### Calculated band gaps of crystals that contain oxygen

Listed below are the band gaps of 15 crystals that contain oxygen. The numbers come from calculations with PBEsol as the method and Elk as the code. Before these calculations, the crystal structures had been relaxed with LDA. No calculation enters the mean atomic mass, which follows from the composition given by each formula. With PBEsol, calculated band gaps tend to come out smaller than the measured values.

| crystal | structure | band gap (eV) | mean atomic mass (u) |
|---|---|---|---|
| NaMoO3 | cubic perovskite | 0.0 | 33.4 |
| ZrSnO3 | cubic perovskite | 1.7 | 51.6 |
| ZrO2 | fluorite | 3.4 | 41.1 |
| CaZnO2 | P3m1 | 1.7 | 34.4 |
| PbZrO3 | cubic perovskite | 2.4 | 69.3 |
| ZnCdO2 | P3m1 | 0.0 | 52.4 |
| NaWO3 | cubic perovskite | 0.0 | 51.0 |
| YNbO4 | P-4m2 | 1.6 | 41.0 |
| In2CO | P-6m2 | 0.0 | 64.4 |
| ScNbO4 | P-4m2 | 1.8 | 33.6 |
| Sr2ZrSnO6 | Fm-3m | 4.4 | 48.1 |
| NbAlO4 | P-4m2 | 2.3 | 30.6 |
| ZrGeO3 | cubic perovskite | 1.4 | 42.4 |
| ZrO2 | P4_2/nmc | 4.0 | 41.1 |
| Lu2MgO4 | I4/mmm | 3.4 | 62.6 |

For this set of crystals, knowing the band gap says little about the mean atomic mass.